Point defects in crystals that contain selenium and their calculated distance to the site's neighbours, change in volume per atom and density of states near the Fermi level

We list 12 point defects in crystals that contain selenium in the table below. Each row shows the distance to the site's neighbours, change in volume per atom and density of states near the Fermi level of one crystal. These values were computed with LDA in CP2K.

| crystal | crystal structure | defect | mean distance to neighbours (Å) | change in volume (%) | DOS within 0.4 eV of the Fermi level (states/eV per atom) |
|---|---|---|---|---|---|
| TiMoSe4 | P-6m2 | 25% As | 2.503 | -1.684 | 0.642 |
| TiMoTe2Se2 | P3m1 | Bi-doped, cell of 24 atoms | 2.864 | 1.559 | 0.476 |
| MoTeSe | Pm | 25% Sb | 2.966 | 2.121 | 0.470 |
| TiSe2 | CdI2 type | 25% P | 2.457 | -7.001 | 0.438 |
| SnSb2Te2Se2 | R-3m | Ge-doped, cell of 28 atoms | 2.810 | -1.087 | 0.389 |
| TiSnSe4 | P-3m1 | 6.25% Bi | 3.027 | 1.556 | 0.353 |
| TiSeS | P3m1 | 8.33% Sb | 2.814 | 0.291 | 0.349 |
| GaIn2SeS3 | P3m1 | Cd-doped, cell of 28 atoms | 2.668 | -0.677 | 0.329 |
| TiMo3Te5Se3 | P3m1 | Bi-doped, cell of 36 atoms | 2.854 | 1.316 | 0.326 |
| Sn2TeSeS2 | P3m1 | Br-doped, −2% biaxial strain in the (0001) plane, cell of 24 atoms | 2.903 | -0.475 | 0.254 |
| ZrGeSeS3 | P3m1 | 8.33% P | 2.530 | -1.147 | 0.248 |
| CdSnSe2 | P4/mmm | Al-doped, cell of 32 atoms | 2.666 | -0.323 | 0.187 |

The table shows a tendency. The change in volume per atom mostly grows with the distance to the site's neighbours. Compare Ge-doped SnSb2Te2Se2 with Al-doped CdSnSe2. The distance to the site's neighbours is larger for Ge-doped SnSb2Te2Se2 (2.810 Å against 2.666 Å). The change in volume per atom is smaller for Ge-doped SnSb2Te2Se2 (-1.087 % against -0.323 %). This runs against the tendency. The tendency also fails for Br-doped Sn2TeSeS2 and TiSeS with 8.33% Sb. Here Br-doped Sn2TeSeS2 has a larger distance to the site's neighbours (2.903 Å versus 2.814 Å). Its change in volume per atom, however, is smaller (-0.475 % versus 0.291 %). Of the crystals in the table, 5 contain tellurium. For these, the distance to the site's neighbours averages 2.879 Å. For the rest, it averages 2.666 Å.